Elastic constant C33, density and elastic constant C12 of crystals that contain oxygen

Below are 10 crystals that contain oxygen. For each one the table gives the elastic constant C33, density and elastic constant C12, as calculated with PBE in VASP.

| crystal | structure | C33 (GPa) | density (g/cm³) | C12 (GPa) |
|---|---|---|---|---|
| AgHgO | P4/mmm | 176.2 | 9.53 | 44.89 |
| LiPbBO4 | I-4 | 91.5 | 5.64 | 44.54 |
| CaAs2O6 | P-31m | 141.1 | 4.39 | 109.62 |
| GeO2 | R32 | 142.8 | 2.98 | 22.29 |
| TlAu3O2 | P-3m1 | 13.9 | 10.15 | 22.61 |
| BaSrZr2O6 | P4/mmm | 299.7 | 5.62 | 77.93 |
| Ca4BiSbO | I4mm | 60.2 | 4.52 | 24.82 |
| LiNiIO6 | P312 | 67.5 | 4.64 | 76.26 |
| LaSc3O6 | R3 | 194.4 | 4.72 | 127.71 |
| WO2 | rutile | 501.3 | 10.55 | 316.47 |

For elastic constant C33, the extremes are WO2 (501.3 GPa), with the highest value, and TlAu3O2 (13.9 GPa), with the lowest value. A higher elastic constant C33 mostly comes with a higher elastic constant C12 in this table, though not in every case. Counterexample: GeO2, elastic constant C33 142.8 GPa, elastic constant C12 22.29 GPa, against LiNiIO6, elastic constant C33 67.5 GPa, elastic constant C12 76.26 GPa. The elastic constant C33 is higher for GeO2, the elastic constant C12 lower. AgHgO and CaAs2O6 are another exception: AgHgO has the higher elastic constant C33 (176.2 GPa against 141.1 GPa), yet its elastic constant C12 is lower (44.89 GPa against 109.62 GPa).